For 9 point defects in crystals that contain manganese, we calculated the gap between filled and empty levels, distance to the site's neighbours and maximum atomic spin moment with r2SCAN+rVV10, using the unnamed code, and collect the results here.

\begin{tabular}{lrrrrr}
\hline
crystal & crystal structure & defect & gap between filled and empty levels (eV) & mean distance to neighbours (Å) & max. spin moment of an atom (μB) \\
\hline
La2MgMnO6 & R-3 & Li-doped, cell of 40 atoms & 0.00 & 2.022 & 2.52 \\
MnNiF6 & R-3 & Ti-doped, cell of 32 atoms & 1.84 & 1.866 & 2.65 \\
Li2MnN2 & P-3m1 & C-doped, cell of 45 atoms & 0.17 & 2.008 & 2.67 \\
MnNiHO3 & Cmc2\_1 & Al-doped, cell of 24 atoms & 1.63 & 1.867 & 3.37 \\
MnAl2O4 & spinel & Bi-doped, cell of 56 atoms & 0.00 & 2.198 & 3.92 \\
MnSnO3 & R-3 & Nb-doped, cell of 40 atoms & 0.00 & 2.060 & 4.16 \\
MgMnCr4Se8 & F-43m & Cd-doped, cell of 28 atoms & 0.00 & 2.741 & 4.31 \\
MnCN2 & R-3m & As-doped, cell of 32 atoms & 1.36 & 1.714 & 4.37 \\
MnGa2Se4 & I-4 & Cr-doped, cell of 35 atoms & 0.57 & 2.506 & 4.42 \\
\hline
\end{tabular}

Broadly, a larger distance to the site's neighbours goes with a smaller gap between filled and empty levels in this set. Compare Cr-doped MnGa2Se4 and Li-doped La2MgMnO6: Cr-doped MnGa2Se4 has the larger distance to the site's neighbours, 2.506 Å against 2.022 Å, yet its gap between filled and empty levels of 0.57 eV is larger than the 0.00 eV found for Li-doped La2MgMnO6.